## Computed lattice parameter c, lattice parameter b, formation energy and band gap across crystals of space group P2_1/c that contain nitrogen

The table below lists the lattice parameter c, lattice parameter b, formation energy and band gap of 6 crystals of space group P2_1/c that contain nitrogen. All values were calculated with PBE in SIESTA.

| crystal | c (Å) | b (Å) | formation energy (eV/atom) | band gap (eV) |
|---|---|---|---|---|
| LiScBr2N2 | 7.6124 | 7.250 | −1.11 | 0.00 |
| TiMoN | 5.0965 | 6.027 | −0.96 | 0.00 |
| LiScN2Cl2 | 7.2158 | 6.543 | −1.26 | 0.00 |
| LiScN2F2 | 5.6029 | 5.106 | −2.05 | 0.00 |
| ZnGeN2 | 5.5644 | 6.475 | −0.22 | 1.48 |
| TaNO | 5.2302 | 5.065 | −2.07 | 1.88 |

The lattice parameter b spans a range from 5.065 Å for TaNO up to 7.250 Å for LiScBr2N2, which mark the smallest and largest values in the set. As a rough rule in this set, the larger the lattice parameter b, the larger the lattice parameter c, with some pairs breaking the pattern. A case that breaks the pattern is TiMoN. Its lattice parameter b of 6.027 Å is larger than the 5.106 Å of LiScN2F2, and yet its lattice parameter c, at 5.0965 Å, is smaller than the 5.6029 Å of LiScN2F2.

The band gaps here come from PBE, which usually underestimates them relative to experiment.